Phonon-limited hole mobility at 300 K and effective electron mass of crystals that contain zinc

For this part of the report we calculated the phonon-limited hole mobility at 300 K and effective electron mass of 10 crystals that contain zinc using r2SCAN in VASP, and the results are collected in the table. Mobilities combine HSE06 bands (VASP) with GGA electron–phonon couplings (Quantum ESPRESSO).

| crystal | hole mobility at 300 K (cm²/(V s)) | electron mass (mₑ) |
|---|---|---|
| ZnCdTe2 (P3m1) | 145.7 | 0.106 |
| ZnTe (zinc blende) | 143.8 | 0.112 |
| ZnTe (wurtzite) | 150.7 | 0.115 |
| SrZn2N2 (P-3m1) | 66.3 | 0.126 |
| ZnAlAsSe (R3m) | 134.4 | 0.143 |
| MgZn2SeS2 (I-4m2) | 34.0 | 0.197 |
| ZnS (wurtzite) | 37.1 | 0.199 |
| MgZnS2 (R3m) | 20.8 | 0.222 |
| ZnBeS2 (I-42d) | 52.1 | 0.392 |
| ZnMoN2 (P6_3/mmc) | 68.8 | 0.525 |

Looking at the phonon-limited hole mobility at 300 K, the two ends are ZnTe (wurtzite) (150.7 cm²/(V s)) and MgZnS2 (20.8 cm²/(V s)). When we compare the effective electron mass with the phonon-limited hole mobility at 300 K, we see that a larger effective electron mass usually comes with a lower phonon-limited hole mobility at 300 K. This does not hold for ZnMoN2 and MgZn2SeS2, though: the effective electron mass of ZnMoN2 is larger (0.525 mₑ compared with 0.197 mₑ), yet its phonon-limited hole mobility at 300 K is higher than that of MgZn2SeS2 (68.8 cm²/(V s) compared with 34.0 cm²/(V s)).